**Calculated formation energy, mean nearest-neighbour distance and density of crystals of space group Imm2**

We ran PBE calculations in GPAW 26.7.0 for 14 crystals of space group Imm2 and report their formation energy, mean nearest-neighbour distance and density in the following table. The column with the mean atomic mass needs no calculation, since the formula fixes it.

\begin{tabular}{lrrrr}
\hline
crystal & mean atomic mass (u) & formation energy (eV/atom) & mean nearest-neighbour distance (Å) & density (g/cm³) \\
\hline
VW3Si4Ge4 & 83.8 & -0.150 & 2.6293 & 9.663 \\
Ta2NbSi2C5 & 57.1 & -0.052 & 2.0911 & 9.197 \\
Ta2Mo2Si7Ge & 68.6 & -0.386 & 2.6658 & 7.893 \\
SnPb4Te3SeS & 144.1 & -0.408 & 3.0881 & 7.444 \\
VMo3Si4Ge4 & 61.8 & -0.281 & 2.6268 & 7.157 \\
Al3WN2 & 48.8 & -0.143 & 1.9955 & 6.986 \\
CaHfAl2O6 & 36.9 & -3.041 & 1.9574 & 5.951 \\
In3SbAsP & 95.4 & -0.181 & 2.6743 & 5.206 \\
SiGeSn2 & 84.5 & 0.106 & 2.5415 & 4.878 \\
SiGe5 & 65.2 & 0.013 & 2.4526 & 4.650 \\
Si4Ge2SnC3 & 41.2 & 0.360 & 2.0579 & 4.439 \\
AlGa2As2P & 57.9 & -0.419 & 2.4475 & 4.194 \\
Zn3Ge3P4F4 & 43.9 & -0.721 & 2.1263 & 3.781 \\
NbVO4 & 34.6 & -2.451 & 1.8768 & 3.184 \\
\hline
\end{tabular}

The mean atomic mass and the mean nearest-neighbour distance broadly follow each other in this table: where one is higher, the other is mostly larger. Against the tendency, the mean nearest-neighbour distance of SiGeSn2 is smaller than that of Ta2Mo2Si7Ge (2.5415 Å against 2.6658 Å), even though SiGeSn2 has the higher mean atomic mass (84.5 u against 68.6 u). Of all entries, SnPb4Te3SeS has the largest mean nearest-neighbour distance (3.0881 Å), while NbVO4 has the smallest (1.8768 Å).